The table lists the transverse speed of sound, band gap and elastic constant C33 of 7 crystals that contain oxygen, calculated with PBEsol in VASP.

```json
[
  {"crystal": "MgZn4O5 (I-4m2)", "transverse speed of sound (km/s)": 2.8, "band gap (eV)": 0.99, "C33 (GPa)": 161.28},
  {"crystal": "AgTcO4 (I4_1/a)", "transverse speed of sound (km/s)": 1.4, "band gap (eV)": 1.38, "C33 (GPa)": 73.03},
  {"crystal": "Rb2KTaNb2O9 (P3m1)", "transverse speed of sound (km/s)": 2.5, "band gap (eV)": 2.17, "C33 (GPa)": 241.83},
  {"crystal": "HfGeO4 (I-4m2)", "transverse speed of sound (km/s)": 2.9, "band gap (eV)": 3.03, "C33 (GPa)": 261.54},
  {"crystal": "Cs3TaO8 (I-42m)", "transverse speed of sound (km/s)": 1.5, "band gap (eV)": 3.20, "C33 (GPa)": 41.55},
  {"crystal": "BaSrHf2O6 (I-42m)", "transverse speed of sound (km/s)": 3.5, "band gap (eV)": 3.87, "C33 (GPa)": 358.44},
  {"crystal": "ZrGeO4 (I4_1/a)", "transverse speed of sound (km/s)": 3.9, "band gap (eV)": 3.91, "C33 (GPa)": 323.78}
]
```

- Values of the transverse speed of sound range from 1.4 km/s for AgTcO4 to 3.9 km/s for ZrGeO4.
- A higher elastic constant C33 mostly goes with a higher transverse speed of sound.
- An exception is seen for AgTcO4 and Cs3TaO8: AgTcO4 has the higher elastic constant C33 of the two (73.03 GPa against 41.55 GPa), yet its transverse speed of sound is lower (1.4 km/s against 1.5 km/s).